The calculations cover 11 crystals of space group Pnnm that contain tin. They were run with PBE in VASP. The table collects the resulting lattice parameter c, volume per atom and formation energy. The mean atomic mass is not a calculated result. It follows directly from the formula.

```
crystal      mean atomic mass (u)  c (Å)  volume per atom (Å³)  formation energy (eV/atom)
KSr2Ni8Sn3                     74   4.13                 19.75                       -0.14
PrMn2Fe2Sn2                    86   4.29                 18.54                       -0.04
LuV4Sn2                        88   4.56                 18.79                       -0.03
CoNiSn2                        89   3.91                 17.38                       -0.13
NiCuSn2                        90   4.06                 18.30                       -0.14
CoCuSn2                        90   3.99                 18.05                       -0.03
Sr3Tl2Co8Sn                    90   4.17                 19.91                        0.15
CuPdSn2                       102   4.18                 20.04                       -0.27
CuAgSn2                       102   4.39                 21.70                        0.03
NiPtSn2                       123   4.15                 19.35                       -0.42
CuAuSn2                       124   4.39                 21.67                       -0.11
```

A larger volume per atom usually means a larger lattice parameter c in this table. The link is a tendency, not an exact one. Compare CuPdSn2 with LuV4Sn2. The volume per atom of CuPdSn2 is larger, 20.04 Å³ against 18.79 Å³. But the lattice parameter c of CuPdSn2 is smaller, 4.18 Å against 4.56 Å.

A caution applies here. The calculations say nothing about whether each crystal can be made. Some are known only on paper.